The net spin moment per atom and band gap of crystals of space group P-1 that contain oxygen

The 9 crystals of space group P-1 that contain oxygen in the table below were calculated with PBE in VASP 6.6.1, and for each we give the net spin moment per atom and band gap.

| crystal | net moment per atom (μB) | band gap (eV) |
|---|---|---|
| La2MnSiO6 | 0.500 | 1.54 |
| TaNbMo2O8 | 0.491 | 0.00 |
| La2FeSiO6 | 0.400 | 0.21 |
| TaNbV2O8 | 0.333 | 0.00 |
| TaNb2VO8 | 0.286 | 0.00 |
| HfTiTaNbO8 | 0.152 | 0.00 |
| Na2NiH4Se2O10 | 0.105 | 1.46 |
| ZrTi2NbO8 | 0.064 | 0.00 |
| LiMnO2 | 0.000 | 1.22 |

The net spin moment per atom ranges from 0.000 μB for LiMnO2 to 0.500 μB for La2MnSiO6. We find no clear relation between the band gap and the net spin moment per atom in this table.